**Point defects in crystals that contain boron: substitution energy, change in volume per atom, distance to the site's neighbours and density of states near the Fermi level**

The substitution energy, change in volume per atom, distance to the site's neighbours and density of states near the Fermi level of 6 point defects in crystals that contain boron are given below. Each value is a calculated result. The calculations used r2SCAN in the unnamed plane-wave code.

```
crystal,crystal structure,defect,substitution energy (eV),change in volume (%),mean distance to neighbours (Å),DOS within 0.4 eV of the Fermi level (states/eV per atom)
YB4,P4/mbm,"Al-doped, cell of 40 atoms",5.202,4.178,1.96,0.1
VB2,P6/mmm,"Ga-doped, cell of 24 atoms",4.288,5.851,1.93,0.4
MgB2,P6/mmm,"Sn-doped, cell of 72 atoms",2.471,0.638,2.53,0.2
ThB2C,R-3m,"P-doped, cell of 24 atoms",0.944,2.712,1.69,0.3
LaBC,I4mm,"Lu-doped, cell of 24 atoms",-0.172,-2.996,2.76,0.2
WB4,Immm,"Mo-doped, +1.5% biaxial strain in the (001) plane, cell of 30 atoms",-0.262,-0.045,2.29,0.1
```

Crystals with a larger change in volume per atom mostly have a higher substitution energy as well. This is a tendency, not a strict rule. An exception: Ga-doped VB2 has a change in volume per atom of 5.851 %, above the 4.178 % of Al-doped YB4. Its substitution energy, 4.288 eV, is lower than the 5.202 eV of Al-doped YB4. The substitution energy ranges from −0.262 eV to 5.202 eV. The low end is Mo-doped WB4. The high end is Al-doped YB4.